## Comparison of band gap and mean nearest-neighbour distance across crystals that contain zinc

Listed below are the band gap and mean nearest-neighbour distance of 11 crystals that contain zinc. None of the values is taken from experiment: each was calculated with r2SCAN, with the unnamed plane-wave code used for the runs.

<table>
<tr><th>crystal</th><th>band gap (eV)</th><th>mean nearest-neighbour distance (Å)</th></tr>
<tr><td>ZnO (P6_3mc)</td><td>1.1</td><td>1.97</td></tr>
<tr><td>ZnAu (Pmma)</td><td>0.0</td><td>2.72</td></tr>
<tr><td>ZnO (wurtzite)</td><td>1.2</td><td>1.97</td></tr>
<tr><td>Ti4ZnPbN2 (P-6m2)</td><td>0.0</td><td>2.29</td></tr>
<tr><td>InGaZnO4 (R3m)</td><td>1.8</td><td>1.98</td></tr>
<tr><td>ZnSnAs2 (I-42d)</td><td>0.3</td><td>2.51</td></tr>
<tr><td>MgZn2O3 (P3m1)</td><td>1.7</td><td>1.97</td></tr>
<tr><td>ZnSnN2 (I-42d)</td><td>0.4</td><td>2.06</td></tr>
<tr><td>ZnAu (P4/nmm)</td><td>0.0</td><td>2.64</td></tr>
<tr><td>ZnBeTeSe (P222_1)</td><td>2.0</td><td>2.38</td></tr>
<tr><td>ZnSe (rock salt)</td><td>0.0</td><td>2.66</td></tr>
</table>

The band gap and the mean nearest-neighbour distance are seen to move in opposite directions in most cases, so that crystals with a larger band gap tend to show a smaller mean nearest-neighbour distance. Exceptions do occur. For ZnBeTeSe, a band gap of 2.0 eV is found together with a mean nearest-neighbour distance of 2.38 Å, and for ZnO (P6_3mc), a band gap of 1.1 eV together with a mean nearest-neighbour distance of 1.97 Å. Thus ZnBeTeSe has the larger band gap, but its mean nearest-neighbour distance is larger.

A second departure from the trend is seen for InGaZnO4 and ZnO (wurtzite). Here the larger band gap is held by InGaZnO4, at 1.8 eV as opposed to 1.2 eV, whereas its mean nearest-neighbour distance of 1.98 Å is larger than the value of 1.97 Å calculated for ZnO (wurtzite). The table may be divided into the 4 crystals that contain oxygen and the others. The mean band gap is 1.4 eV in the first group and 0.4 eV in the second.